### Computed Young's modulus, mean nearest-neighbour distance and longitudinal speed of sound for crystals of space group Pm-3m

The table collects the calculated Young's modulus, mean nearest-neighbour distance and longitudinal speed of sound of 6 crystals of space group Pm-3m, obtained with PBEsol as implemented in VASP 6.6.1. The mean atomic mass is not a result of the calculations but follows directly from the chemical formula.

```
crystal	Young's modulus (GPa)	mean nearest-neighbour distance (Å)	mean atomic mass (u)	longitudinal speed of sound (km/s)
La4SbP3	103	3.05	96.29	4.730
GePb3Se4	83	2.99	126.26	3.619
SnPb3Se4	75	3.03	132.02	3.467
Ba4TeS3	59	3.26	96.64	3.946
Sr3SnTe4	53	3.28	111.50	3.516
Ba3SrTe4	47	3.44	126.25	3.338
```

Crystals with a higher Young's modulus tend to have a smaller mean nearest-neighbour distance. An exception to this tendency is provided by La4SbP3 and GePb3Se4: La4SbP3 has the higher Young's modulus of the two (103 GPa against 83 GPa), yet its mean nearest-neighbour distance (3.05 Å) is larger than that of GePb3Se4 (2.99 Å).

For the remaining crystals the mean Young's modulus is 87 GPa, whereas for the 3 crystals that contain tellurium it is 53 GPa. The highest Young's modulus in the table is found for La4SbP3 (103 GPa), and the lowest Young's modulus for Ba3SrTe4 (47 GPa).